# Density of states near the Fermi level, distance to the site's neighbours and change in volume per atom computed for point defects in crystals that contain tin

For 10 point defects in crystals that contain tin, the table gives the density of states near the Fermi level, distance to the site's neighbours and change in volume per atom as calculated in VASP 6.6.1 at the PBEsol level.

\begin{tabular}{lrrrrr}
\hline
crystal & crystal structure & defect & DOS within 0.4 eV of the Fermi level (states/eV per atom) & mean distance to neighbours (Å) & change in volume (\%) \\
\hline
Si4GeSnC4 & R3m & 25\% B & 0.13 & 2.0154 & 4.80 \\
SnGeSiC & P3m1 & As-doped, cell of 36 atoms & 0.14 & 2.1651 & -0.64 \\
Sn & P6\_3/mmc & 3.12\% Sb & 0.16 & 2.8925 & 0.64 \\
CdSnBiSb & R3m & 25\% Al & 0.21 & 2.7376 & -1.25 \\
Ge5Sn3 & P-43m & 16.7\% C & 0.24 & 2.1624 & -8.75 \\
CuAg5Sn2 & P2\_1/m & 25\% Bi & 0.26 & 3.0082 & 2.41 \\
Au5Sn & R32 & Lu-doped, cell of 24 atoms & 0.32 & 2.9745 & 1.66 \\
PtSn & NiAs type & Au-doped, cell of 32 atoms & 0.37 & 2.7883 & 0.73 \\
Nb2SnC & P6\_3/mmc & In-doped, cell of 32 atoms & 0.49 & 3.0993 & -0.13 \\
CoSn2 & I4/mcm & Bi-doped, cell of 24 atoms & 0.56 & 3.1602 & 1.21 \\
\hline
\end{tabular}

The density of states near the Fermi level ranges from 0.13 states/eV per atom for Si4GeSnC4 with 25% B to 0.56 states/eV per atom for Bi-doped CoSn2. Crystals with a larger distance to the site's neighbours mostly have a higher density of states near the Fermi level as well.

Sn with 3.12% Sb and Ge5Sn3 with 16.7% C go against this tendency. Sn with 3.12% Sb has the larger distance to the site's neighbours (2.8925 Å against 2.1624 Å), yet its density of states near the Fermi level is lower: 0.16 states/eV per atom against 0.24 states/eV per atom. CuAg5Sn2 with 25% Bi is another exception: it has the larger distance to the site's neighbours (3.0082 Å against 2.7883 Å for Au-doped PtSn), yet its density of states near the Fermi level is lower (0.26 states/eV per atom against 0.37 states/eV per atom).